## Point defects in crystals that contain silver and their density of states near the Fermi level and change in volume per atom

Below you'll find the density of states near the Fermi level and change in volume per atom of 17 point defects in crystals that contain silver. Everything was calculated in VASP 6.6.1 at the PBE level.

\begin{tabular}{lrrrr}
\hline
crystal & crystal structure & defect & DOS within 0.4 eV of the Fermi level (states/eV per atom) & change in volume (\%) \\
\hline
TaCo2Ag & P4/mmm & 12.5\% V & 0.534 & -0.892 \\
CdAgSb & half-Heusler & Sn-doped, cell of 24 atoms & 0.346 & -0.102 \\
Zn5Ni4Ag & P4/mmm & 12.5\% Fe & 0.469 & 0.533 \\
CuAg2Sn & Pmm2 & 6.25\% Au & 0.281 & 0.044 \\
Al5CoAg2 & P-3m1 & Zn-doped, cell of 32 atoms & 0.452 & -0.300 \\
Zn2Ag3 & R-3m & Mg-doped, cell of 35 atoms & 0.286 & 0.742 \\
Co2Ag & CdI2 type & 25\% Au & 0.970 & 9.630 \\
Ag & fcc & 6.25\% Li & 0.259 & -0.964 \\
Mg2Zn2AgAu & P-6m2 & Al-doped, cell of 36 atoms & 0.269 & 0.367 \\
AgPt & WC type & 12.5\% Ni & 0.579 & -1.596 \\
InAg3 & C2/m & 16.7\% Pb & 0.293 & 1.564 \\
Al4Ni2AgRu & R-3m & 6.25\% Si & 0.315 & -0.382 \\
Mg2ZnAg & Heusler & Cd-doped, cell of 32 atoms & 0.306 & 0.831 \\
MgAgSb & P4/nmm & Se-doped, cell of 24 atoms & 0.275 & 0.326 \\
Mg2CuAgSb2 & R3m & Zn-doped, cell of 24 atoms & 0.191 & 1.903 \\
Zr5AgSb3 & P6\_3/mcm & 10\% Hf & 0.655 & -0.248 \\
Ag5Pb2O6 & P-31m & 16.7\% Al & 0.098 & -4.645 \\
\hline
\end{tabular}

If you try to line up density of states near the Fermi level against change in volume per atom here, no pattern really shows up.